# Calculated bulk modulus and mean nearest-neighbour distance for crystals that contain gallium

For 10 crystals that contain gallium, the bulk modulus and mean nearest-neighbour distance given below were obtained from PBE calculations performed in VASP 6.6.1. Unlike the other quantities, the mean atomic mass is obtained from the formula rather than from the calculations.

| crystal | structure | bulk modulus (GPa) | mean atomic mass (u) | mean nearest-neighbour distance (Å) |
|---|---|---|---|---|
| GaIn4Sb5 | Cm | 38 | 113.8 | 2.803 |
| AlGaBiSb | P3m1 | 41 | 106.9 | 2.727 |
| GaInTe2 | P4/mmm | 42 | 109.9 | 3.060 |
| Na2LiGa3Se3S3 | P31m | 43 | 49.6 | 2.612 |
| AlGa2InSb4 | Pm | 43 | 96.0 | 2.712 |
| GaAlSb2 | P3m1 | 47 | 85.1 | 2.691 |
| GaSb | Immm | 53 | 95.7 | 2.884 |
| Al3Ga2SbAs4 | R3m | 60 | 64.2 | 2.502 |
| GaBiO3 | P6_3/mmc | 141 | 65.3 | 2.042 |
| AlGa2N3 | I-4m2 | 179 | 34.7 | 1.938 |

With 3.060 Å, GaInTe2 shows the largest mean nearest-neighbour distance of the crystals listed, whereas AlGa2N3 shows the smallest mean nearest-neighbour distance, 1.938 Å. In most cases, the mean atomic mass is higher where the mean nearest-neighbour distance is larger. Comparing Na2LiGa3Se3S3 with GaBiO3 gives a counterexample. The mean nearest-neighbour distance of Na2LiGa3Se3S3 (2.612 Å) exceeds that of GaBiO3 (2.042 Å), while the mean atomic mass of Na2LiGa3Se3S3 (49.6 u) is lower than that of GaBiO3 (65.3 u). A similar departure occurs for GaSb and AlGaBiSb. Although GaSb has the larger mean nearest-neighbour distance (2.884 Å, compared with 2.727 Å for AlGaBiSb), the mean atomic mass of GaSb is lower, at 95.7 u against 106.9 u.